**Results for crystals of space group P2 that contain oxygen: longitudinal speed of sound and Young's modulus**

Each row of the table is one of 16 crystals of space group P2 that contain oxygen. The columns give the longitudinal speed of sound and Young's modulus. All entries were obtained with MACE-MPA-0 in MACE 0.3.16.

```
crystal      longitudinal speed of sound (km/s)  Young's modulus (GPa)
TaNbAl2O8                                 7.123                 224.31
Sc2TaNbO8                                 6.637                 172.99
ZrHfTiGeO8                                6.425                 126.14
TaNbIn2O8                                 5.934                 167.29
ZrHfSn2O8                                 5.926                 181.71
Y2TaNbO8                                  5.907                 160.78
MgZrTa2O8                                 5.895                 171.65
YScTa2O8                                  5.608                 141.95
Hf2TiNbO8                                 5.578                 105.12
HfTa2NiO8                                 5.574                 186.16
La2TaNbO8                                 5.535                 144.18
ZrHf2NbO8                                 5.481                 103.90
Li6BiSbO8                                 5.426                 121.85
Zr2TiSi3O12                               5.338                  53.46
Na6BiSbO8                                 4.918                  97.41
TiSiO4                                    4.422                  45.55
```

The table shows a tendency. A higher longitudinal speed of sound usually comes with a higher Young's modulus. An exception appears with ZrHfTiGeO8 and HfTa2NiO8. With 6.425 km/s, ZrHfTiGeO8 has the higher longitudinal speed of sound, while HfTa2NiO8 has 5.574 km/s. The Young's modulus of ZrHfTiGeO8, 126.14 GPa, is lower than the 186.16 GPa of HfTa2NiO8. The longitudinal speed of sound is almost equal for HfTa2NiO8 and ZrHf2NbO8, at 5.574 km/s and 5.481 km/s. The Young's modulus is not. It is 186.16 GPa for HfTa2NiO8 and 103.90 GPa for ZrHf2NbO8.